Calculations with r2SCAN in the unnamed plane-wave code give the mean nearest-neighbour distance, density of states near the Fermi level and work function of the 10 films with (11-20) faces collected in the table.

\begin{tabular}{lrrrrr}
\hline
crystal & crystal structure & film & mean nearest-neighbour distance (Å) & DOS within 0.2 eV of the Fermi level (states/eV per atom) & work function (eV) \\
\hline
Ti2SeS(11-20) & P-6m2 & 11.5 Å & 2.44 & 0.7 & 3.8 \\
Sr5Al3Cu2Ge5(11-20) & – & 11 Å, Cu at the surface & 2.65 & 0.3 & 3.3 \\
SrAlGe(11-20) & P-6m2 & 12.9 Å & 2.78 & 0.3 & 3.7 \\
ScTe(11-20) & NiAs type & 14.1 Å & 2.89 & 0.7 & 3.4 \\
Re3N(11-20) & P-6m2 & 4.2 Å & 2.12 & 1.0 & 4.5 \\
Al6Cu3Ir(11-20) & P3m1 & 8.3 Å & 2.45 & 0.3 & 4.7 \\
TaNbC2(11-20) & P-6m2 & 5.6 Å & 2.08 & 0.2 & 3.8 \\
TiV2C2(11-20) & – & 7 Å, Ti at the surface & 1.96 & 0.6 & 3.6 \\
Ti3Al2Mo(11-20) & P-3m1 & 8.9 Å & 2.67 & 0.9 & 4.6 \\
MgSc2N(11-20) & P6\_3/mmc & 8.0 Å & 2.36 & 1.0 & 3.3 \\
\hline
\end{tabular}

There is no obvious connection here between density of states near the Fermi level and work function.